The table summarizes PBEsol results from VASP 6.6.1 for the band gap, heat capacity at 300 K, c-axis thermal expansion coefficient at 300 K and formation energy of 11 crystals that contain oxygen.

```
crystal            band gap (eV)  isobaric heat capacity at 300 K (J/(K·mol of atoms))  c-axis thermal expansion coefficient at 300 K (×10⁻⁶/K)  formation energy (eV/atom)
PdO (P4_2/mmc)             0.000                                                  19.2                                                        6                       -0.54
CoAgO2 (P6_3/mmc)          0.259                                                  18.8                                                        6                       -0.86
GaAuO2 (P6_3/mmc)          0.000                                                  20.2                                                        5                       -1.25
GaCuO2 (P6_3/mmc)          0.951                                                  19.6                                                        2                       -1.41
MgHgO2 (R-3m)              1.852                                                  20.3                                                        4                       -1.60
CaCrO4 (I4_1/amd)          2.227                                                  18.5                                                       15                       -2.45
RbSrCO3F (P-6m2)           4.216                                                  19.1                                                       10                       -2.49
LiNbO2 (P6_3/mmc)          1.664                                                  18.8                                                       18                       -2.53
TiO (NiAs type)            0.000                                                  20.1                                                        0                       -2.61
SiO2 (P4_12_12)            5.552                                                  15.4                                                       46                       -2.88
CaMgSi2O6 (R-3)            5.240                                                  16.6                                                        8                       -2.91
```

Broadly, crystals with a larger c-axis thermal expansion coefficient at 300 K tend to have a lower heat capacity at 300 K. Still, there are departures from the trend, such as LiNbO2 and CaMgSi2O6. Here LiNbO2 has the larger c-axis thermal expansion coefficient at 300 K, at 18 ×10⁻⁶/K against 8 ×10⁻⁶/K, while its heat capacity at 300 K is higher, at 18.8 J/(K·mol of atoms) against 16.6 J/(K·mol of atoms). The heat capacity at 300 K spans from 15.4 J/(K·mol of atoms) for SiO2 up to 20.3 J/(K·mol of atoms) for MgHgO2.